The table below lists the surface energy and maximum atomic spin moment of 8 films with (001) faces that contain cobalt, all calculated with PBEsol in VASP.

| crystal | crystal structure | film | surface energy (J/m²) | max. spin moment of an atom (μB) |
|---|---|---|---|---|
| Co5Ni(001) | P2/m | 12.0 Å | 2.576 | 1.722 |
| CoRu(001) | Cmcm | 11.7 Å | 3.115 | 1.256 |
| CrCoSi2(001) | P2_1 | 4.5 Å | 2.488 | 2.564 |
| Mn2Co(001) | Fmmm | 12.0 Å | 3.302 | 1.936 |
| Mn2CoO3(001) | Immm | 4.5 Å | 1.581 | 4.231 |
| CoNi4(001) | C2/m | 15.7 Å | 2.736 | 1.699 |
| Fe2CoPt(001) | Cmcm | 6.1 Å | 2.192 | 3.048 |
| Co(001) | fcc | 20.8 Å | 2.916 | 1.802 |

- If we order the crystals by maximum atomic spin moment, the surface energy mostly decreases along the list, so a larger maximum atomic spin moment tends to come with a lower surface energy.
- A case that runs against it is Mn2Co(001), whose maximum atomic spin moment of 1.936 μB exceeds the 1.699 μB of CoNi4(001), while its surface energy of 3.302 J/m² is higher than the value for CoNi4(001), 2.736 J/m².
- The maximum atomic spin moment is largest for Mn2CoO3(001), at 4.231 μB, and smallest for CoRu(001), at 1.256 μB.